# A computational survey of work function, surface energy and mean nearest-neighbour distance in films with (010) faces that contain silicon

This table collects PBEsol results for the work function, surface energy and mean nearest-neighbour distance of 17 films with (010) faces that contain silicon. I performed the calculations with VASP 6.6.1.

```
crystal	crystal structure	film	work function (eV)	surface energy (J/m²)	mean nearest-neighbour distance (Å)
CoNiSiGe(010)	P2_1/m	9.8 Å	4.665	2.0	2.254
TaWSi(010)	Ima2	6.0 Å	4.191	3.3	2.497
TiIrSi2(010)	P2_1/m	6.0 Å	4.715	1.7	2.408
CoCuSiGe(010)	Pmc2_1	17.2 Å	4.075	1.7	2.307
HfSi(010)	Pnma	7.5 Å	3.668	2.1	2.523
NiSi(010)	Pmmn	13.1 Å	4.899	1.9	2.313
LaSi(010)	Pnma	5.9 Å	3.076	1.1	2.754
Ni2Pd3PtSi3(010)	Amm2	21.1 Å	4.787	2.1	2.346
YTaSi2(010)	Pmc2_1	10.6 Å	3.280	1.7	2.566
PdPtSi2(010)	Pmc2_1	12.0 Å	4.817	2.2	2.398
Ni2Si(010)	Pnma	5.6 Å	5.026	2.3	2.286
HfTiSi2(010)	Pmn2_1	6.6 Å	2.944	2.8	2.465
ZrTiSi2(010)	P2_1/m	7.4 Å	3.761	2.1	2.493
CoPtSi2(010)	Pmc2_1	11.8 Å	4.799	2.4	2.280
HfMoSi(010)	Pnma	6.9 Å	4.033	2.8	2.554
SiGeSn2(010)	Fmm2	5.3 Å	4.169	0.5	2.609
CoNi3Si2(010)	P2_1/m	7.3 Å	5.048	2.5	2.278
```

- As a rule, though not without exceptions, the crystals with a larger mean nearest-neighbour distance are those whose work function is smaller.
- Compare SiGeSn2(010) and HfTiSi2(010). The mean nearest-neighbour distance of SiGeSn2(010) is larger (2.609 Å against 2.465 Å), but its work function is larger (4.169 eV against 2.944 eV), contrary to the tendency.
- In terms of mean nearest-neighbour distance, LaSi(010) (2.754 Å) and CoNiSiGe(010) (2.254 Å) mark the two ends of the set.